Using the unnamed code and HSE06, the volume per atom and Poisson's ratio were calculated for 10 crystals that contain tellurium. The results are tabulated below.

```
crystal       structure  volume per atom (Å³)  Poisson's ratio
TeSeO6              R-3                  10.3            0.113
Mg6TeSe5           C2/m                  21.4            0.225
Zr2TeSe            Amm2                  21.6            0.243
ZnTe                R3m                  29.0            0.283
SrMnTeO6           P312                  13.4            0.285
Ga2CuAgTe3Se         P1                  27.8            0.303
Mg2Cd3Te5         I-4m2                  34.7            0.336
NaZn2AlTe4        I-42m                  31.5            0.338
Mg2Cd2TeS3           Cm                  26.3            0.344
CaAl2Te4          P-42m                  36.9            0.400
```

In general, the Poisson's ratio rises with the volume per atom, though not in every case. One departure concerns Zr2TeSe and SrMnTeO6. The volume per atom is 21.6 Å³ for Zr2TeSe and 13.4 Å³ for SrMnTeO6, while the Poisson's ratio is 0.243 and 0.285 respectively, so the Poisson's ratio of Zr2TeSe is lower despite the larger volume per atom. The 4 crystals that contain selenium have a mean volume per atom of 20.3 Å³, compared with 28.6 Å³ for the others.

These results do not indicate whether every crystal listed can be made. Some of them exist only on paper.